Crystals that contain germanium and their density of states near the Fermi level and mean nearest-neighbour distance

We report the density of states near the Fermi level and mean nearest-neighbour distance of 8 crystals that contain germanium. The values were obtained from GFN1-xTB calculations in tblite. The calculations do not provide the mean atomic mass. It is obtained from the formula of each crystal.

```
crystal	mean atomic mass (u)	DOS within 0.2 eV of the Fermi level (states/eV per atom)	mean nearest-neighbour distance (Å)
Ge7Pb (I-42m)	89	0.038	2.5331
Si4Ge2SnC3 (I-4m2)	41	0.100	2.0788
Si4Ge2PbC3 (R3m)	50	0.155	2.1050
Si3Ge2PbC2 (Cm)	58	0.164	2.0903
GeSiC2 (C2/m)	31	0.205	1.7808
SiGe4C3 (P3m1)	44	0.215	1.9020
Si3Ge2SnC2 (R3m)	47	0.218	2.1183
Si4Ge4PbC (R3m)	62	0.325	2.3197
```

The mean atomic mass does not follow the density of states near the Fermi level in any clear way here. Of all crystals listed, Si4Ge4PbC has the highest density of states near the Fermi level (0.325 states/eV per atom), while Ge7Pb has the lowest density of states near the Fermi level (0.038 states/eV per atom).

These calculations do not establish that every crystal considered here can be made. Some are known only on paper.